The following table gives distance to the site's neighbours, maximum atomic spin moment and change in volume per atom for 9 nickel-doped crystals. These are calculated values, obtained with the unnamed plane-wave code at the PBEsol level.

```
crystal  crystal structure                      defect  mean distance to neighbours (Å)  max. spin moment of an atom (μB)  change in volume (%)
TiFeO3                 R-3  Ni-doped, cell of 40 atoms                           2.0622                               3.3                  -0.1
CuPN2                I-42d  Ni-doped, cell of 64 atoms                           2.0366                               0.8                  -0.1
CdS               wurtzite  Ni-doped, cell of 36 atoms                           2.2551                               1.2                  -2.1
LiAuF6                 R-3  Ni-doped, cell of 32 atoms                           1.7666                               0.4                  -3.1
ZnS                 P6_3mc  Ni-doped, cell of 32 atoms                           2.2373                               1.2                  -1.0
FeSi             CsCl type  Ni-doped, cell of 32 atoms                           2.3838                               0.3                   0.6
LiInTe2              I-42d  Ni-doped, cell of 32 atoms                           2.5069                               0.6                  -2.0
Mg3MnO4               C2/m  Ni-doped, cell of 48 atoms                           2.1289                               4.0                  -0.8
MgZn4O5               C2/m  Ni-doped, cell of 30 atoms                           2.1075                               1.5                  -0.6
```

The largest distance to the site's neighbours belongs to Ni-doped LiInTe2 (2.5069 Å) and the smallest to Ni-doped LiAuF6 (1.7666 Å). Comparing distance to the site's neighbours with maximum atomic spin moment across the table shows no obvious pattern. Although the distance to the site's neighbours of Ni-doped Mg3MnO4 (2.1289 Å) is close to that of Ni-doped MgZn4O5 (2.1075 Å), their maximum atomic spin moments differ markedly: 4.0 μB against 1.5 μB.